Calculated values of volume per atom, Poisson's ratio and elastic constant C12 for crystals of space group Fm-3m

For 14 crystals of space group Fm-3m, the volume per atom, Poisson's ratio and elastic constant C12 were calculated with PET-OMat-S, using UPET. The results are collected in the following table. No calculation was needed for the mean atomic mass, which was obtained from the formula of each crystal.

| crystal | volume per atom (Å³) | Poisson's ratio | C12 (GPa) | mean atomic mass (u) |
|---|---|---|---|---|
| Ga7Mo | 16.44 | 0.4604 | 71 | 73 |
| Au7Pt | 17.58 | 0.4488 | 145 | 197 |
| CuPt7 | 15.17 | 0.3829 | 192 | 179 |
| LiPt7 | 15.11 | 0.3488 | 175 | 172 |
| Li3Cd | 18.25 | 0.3485 | 21 | 33 |
| Li3Zn | 16.34 | 0.3449 | 21 | 22 |
| Ni7Sb | 11.83 | 0.3342 | 150 | 67 |
| VMo3 | 15.15 | 0.3274 | 151 | 85 |
| Ni7W | 11.37 | 0.3127 | 181 | 74 |
| La2TiFeO6 | 12.02 | 0.2886 | 90 | 48 |
| Ir7Sb | 15.14 | 0.2797 | 224 | 183 |
| Co7Pt | 11.61 | 0.2700 | 137 | 76 |
| K2PtCl6 | 27.87 | 0.2574 | 9 | 54 |
| BaSrHf2O6 | 14.51 | 0.2428 | 80 | 68 |

The values of the elastic constant C12 spanned the range between K2PtCl6, with 9 GPa, and Ir7Sb, with 224 GPa. In most cases, a crystal with a higher mean atomic mass than another also had a higher elastic constant C12. This did not hold for Au7Pt and Ni7W. The mean atomic mass of Au7Pt was higher (197 u against 74 u), while its elastic constant C12 was lower (145 GPa against 181 GPa). With a mean atomic mass of 73 u for Ga7Mo and 74 u for Ni7W, the two were almost equal in this respect, yet their elastic constant C12 differed clearly, at 71 GPa against 181 GPa.